Calculations with PBE+SOC, run in FLEUR, provide the Fermi velocity and density of states near the Fermi level of the 8 crystals with the hcp structure listed below. The atomic positions and cell shapes had been optimized beforehand with PBEsol.

```
crystal  mean Fermi velocity (×10⁵ m/s)  DOS within 0.2 eV of the Fermi level (states/eV per atom)
Sc                                2.346                                                        1.9
Ti                                2.586                                                        1.0
V                                 3.227                                                        1.7
Nb                                4.770                                                        1.4
Ru                                6.511                                                        0.8
Os                                7.600                                                        0.6
Cd                               11.900                                                        0.3
Zn                               14.572                                                        0.2
```

A higher density of states near the Fermi level is usually accompanied by a lower Fermi velocity in this table. An exception is V compared with Ti. Its density of states near the Fermi level is higher: 1.7 states/eV per atom versus 1.0 states/eV per atom. Its Fermi velocity is higher: 3.227 ×10⁵ m/s versus 2.586 ×10⁵ m/s. Of all the entries, Zn shows the highest Fermi velocity (14.572 ×10⁵ m/s) and Sc the lowest (2.346 ×10⁵ m/s).